# The change in volume per atom and substitution energy of point defects in crystals that contain molybdenum

For 7 point defects in crystals that contain molybdenum we tabulate the change in volume per atom and substitution energy. These are computed results, obtained with rev-vdW-DF2 using Quantum ESPRESSO 7.5.

```
crystal,crystal structure,defect,change in volume (%),substitution energy (eV)
WMo2Se2S4,P3m1,"As-doped, cell of 36 atoms",-1.0,1.423
TaMoTe2Se2,P-6m2,"Bi-doped, cell of 24 atoms",-0.4,1.159
NbWMo2Se8,Pmm2,"As-doped, cell of 24 atoms",-0.2,1.596
WMoTe3S,P3m1,"Cl-doped, cell of 24 atoms",0.6,1.173
W3MoSe8,P-6m2,"Sb-doped, cell of 36 atoms",2.7,2.179
MoSe2,P6_3/mmc,"Bi-doped, cell of 24 atoms",4.7,5.124
TaMoTe2S2,P-6m2,"Sb-doped, cell of 24 atoms",5.8,3.207
```

There is a tendency, rather than a strict rule, for a higher substitution energy to accompany a larger change in volume per atom. One case running against this is As-doped WMo2Se2S4, whose substitution energy (1.423 eV) exceeds that of Bi-doped TaMoTe2Se2 (1.159 eV) while its change in volume per atom (−1.0 %) is smaller than that of Bi-doped TaMoTe2Se2 (−0.4 %). Of the crystals in the table, 4 contain tungsten. Their change in volume per atom averages 0.5 %, against 3.4 % for the others. For the change in volume per atom, the extremes are Sb-doped TaMoTe2S2 (5.8 %) and As-doped WMo2Se2S4 (−1.0 %), the former being the largest and the latter the smallest.

All defects considered here are neutral. Their energies are given for atoms exchanged with the pure elements.